Listed below are 7 point defects in crystals that contain vanadium together with their maximum atomic spin moment and density of states near the Fermi level, as calculated in CP2K at the PBE level. The geometries used here come from an earlier relaxation with PBEsol.

| crystal | crystal structure | defect | max. spin moment of an atom (μB) | DOS within 0.4 eV of the Fermi level (states/eV per atom) |
|---|---|---|---|---|
| Nb4VS8 | P6_3/mmc | S interstitial, cell of 27 atoms | 2.0 | 0.24 |
| ScV2BrN2 | P-6m2 | N vacancy, cell of 23 atoms | 0.0 | 0.73 |
| Ti2VPt | Heusler | Pt vacancy, cell of 31 atoms | 2.1 | 0.94 |
| VMnCS | P3m1 | 25% N | 2.5 | 0.61 |
| NbVC2 | P-6m2 | Nb vacancy, cell of 35 atoms | 0.4 | 0.66 |
| Ca3VAs2C | P-6m2 | Lu-doped, cell of 28 atoms | 2.3 | 0.59 |
| Zr3Hf2VN6 | C2 | Zr vacancy (site 1 of 3), cell of 35 atoms | 1.7 | 0.30 |

Of the crystals listed, the Pt vacancy in Ti2VPt has the highest density of states near the Fermi level (0.94 states/eV per atom) and the S interstitial in Nb4VS8 the lowest (0.24 states/eV per atom). The maximum atomic spin moment and the density of states near the Fermi level show no obvious connection across these crystals.